**Table: mean nearest-neighbour distance and surface energy of films that contain zinc**

Below: mean nearest-neighbour distance and surface energy for 9 films that contain zinc, as calculated with PET-OMat-S in UPET 0.3.1.

```
crystal            crystal structure    film  mean nearest-neighbour distance (Å)  surface energy (J/m²)
ZnCd3Se2S2(11-20)                R3m   4.1 Å                                2.456                  0.200
Zn5TeS4(100)                   I-4m2   5.9 Å                                2.342                  0.363
ZnCdSb4(110)                    F222   6.9 Å                                2.740                  0.370
ZnCd(11-20)                  WC type   7.3 Å                                2.721                  0.468
Ba2ZnMoO6(110)                 Fm-3m   5.8 Å                                2.071                  0.638
ZnRhIrGe(110)                  F-43m   4.3 Å                                2.580                  1.200
ZnAlIr4B4(110)                  C2/m  11.3 Å                                2.189                  1.821
Mg2ZnO3(001)                    Immm   9.0 Å                                2.055                  2.014
Ta2ZnO6(001)                P4_2/mnm   4.6 Å                                1.854                  2.383
```

The table showed a tendency for the mean nearest-neighbour distance to be smaller in crystals whose surface energy was higher. ZnCdSb4(110) and ZnCd3Se2S2(11-20) were one exception. Although ZnCdSb4(110) had the higher surface energy (0.370 J/m², against 0.200 J/m² for ZnCd3Se2S2(11-20)), its mean nearest-neighbour distance of 2.740 Å was larger than the 2.456 Å of ZnCd3Se2S2(11-20). Ta2ZnO6(001) came out with the highest surface energy (2.383 J/m²), while ZnCd3Se2S2(11-20) had the lowest surface energy (0.200 J/m²). Mean surface energy: 0.346 J/m² for the 3 crystals that contain cadmium, 1.403 J/m² for the others.